Listed here are 14 films with (110) faces with their mean nearest-neighbour distance and ionisation energy, calculated at the PBEsol level using VASP.

| crystal | crystal structure | film | mean nearest-neighbour distance (Å) | ionisation energy (eV) |
|---|---|---|---|---|
| Mg2As2O7(110) | C2/m | 15.3 Å | 1.7618 | 7.62 |
| Cs2PdF6(110) | Fm-3m | 6.3 Å | 2.1639 | 7.09 |
| BN(110) | zinc blende | 11.5 Å | 1.5280 | 6.71 |
| TiSiO4(110) | Imm2 | 4.9 Å | 1.6620 | 6.19 |
| AlAgSe2(110) | I-42d | 4.2 Å | 2.3982 | 6.15 |
| AlCuSe2(110) | I-42d | 7.9 Å | 2.3535 | 5.38 |
| HgSe(110) | zinc blende | 8.8 Å | 2.5934 | 5.29 |
| CdTe(110) | zinc blende | 7.0 Å | 2.7714 | 5.25 |
| AgInTe2(110) | I-42d | 9.1 Å | 2.7228 | 5.14 |
| Sb2AsS2(110) | C2/m | 3.7 Å | 2.4434 | 4.91 |
| CsTlICl(110) | P4mm | 3.4 Å | 3.1037 | 4.84 |
| MgZnO2(110) | – | 8 Å, Zn at the surface | 2.1093 | 4.57 |
| ZrPtSi(110) | half-Heusler | 10.7 Å | 2.5483 | 3.90 |
| SrCaPBr(110) | – | 9 Å, Ca at the surface | 2.9236 | 3.33 |

Where one crystal has a higher ionisation energy than another, its mean nearest-neighbour distance is in most cases smaller. The tendency does not hold for HgSe(110) and MgZnO2(110). The ionisation energy is 5.29 eV for HgSe(110) and 4.57 eV for MgZnO2(110), so it is higher for HgSe(110), whereas the mean nearest-neighbour distance of HgSe(110) (2.5934 Å) is larger than that of MgZnO2(110) (2.1093 Å). Among these crystals, the ionisation energy reaches its maximum of 7.62 eV for Mg2As2O7(110) and its minimum of 3.33 eV for SrCaPBr(110).